The table summarizes SCAN results from VASP for the Fermi velocities of 7 crystals that contain carbon. We used crystal structures relaxed earlier with PBE. The mean atomic mass is not a calculated result but follows directly from the chemical formula.

<table>
<tr><th>crystal</th><th>structure</th><th>mean atomic mass (u)</th><th>mean Fermi velocity (×10⁵ m/s)</th></tr>
<tr><td>SiC</td><td>WC type</td><td>20</td><td>11.48</td></tr>
<tr><td>Si2GeC</td><td>P-4m2</td><td>35</td><td>4.68</td></tr>
<tr><td>TiNbCN</td><td>R3m</td><td>42</td><td>6.38</td></tr>
<tr><td>TiTaAlC</td><td>R3m</td><td>67</td><td>3.82</td></tr>
<tr><td>TaNbC2</td><td>P4/mmm</td><td>74</td><td>8.97</td></tr>
<tr><td>TaMoC2</td><td>R-3m</td><td>75</td><td>5.91</td></tr>
<tr><td>HfWC2</td><td>P-6m2</td><td>97</td><td>7.34</td></tr>
</table>

Within this table, the Fermi velocity and the mean atomic mass show no clear relation to each other. At one end of the range sits SiC, with a Fermi velocity of 11.48 ×10⁵ m/s. At the other end is TiTaAlC, with 3.82 ×10⁵ m/s.